Computed values: band gap and Poisson's ratio of crystals of three elements

Below you will find 13 crystals of three elements. Their band gap and Poisson's ratio were calculated with r2SCAN+rVV10, and the unnamed code was the program used.

```
crystal,structure,band gap (eV),Poisson's ratio
CaPb3I8,P-3m1,3.0,0.28
BaHgO2,R-3m,2.9,0.42
SnPbO3,Cmcm,2.5,0.29
Be3CoO4,I-42m,1.7,0.28
SiSnS4,P-4m2,1.7,0.27
Zn2TeSe,P3m1,1.0,0.30
W4Te3S5,Cm,0.9,0.21
GaAlSb2,P-4m2,0.7,0.25
Sb2Te2S,R3m,0.7,0.34
Cd2TeSe,P3m1,0.6,0.37
YSc2N3,P-3m1,0.3,0.20
MgCoO3,R-3,0.0,0.29
Ge3Sn5Te4,Cm,0.0,0.30
```

The 5 crystals that contain tellurium have a mean band gap of 0.6 eV. For the others, the mean is 1.6 eV. Next, look at band gap against Poisson's ratio. Here the values do not follow any clear pattern.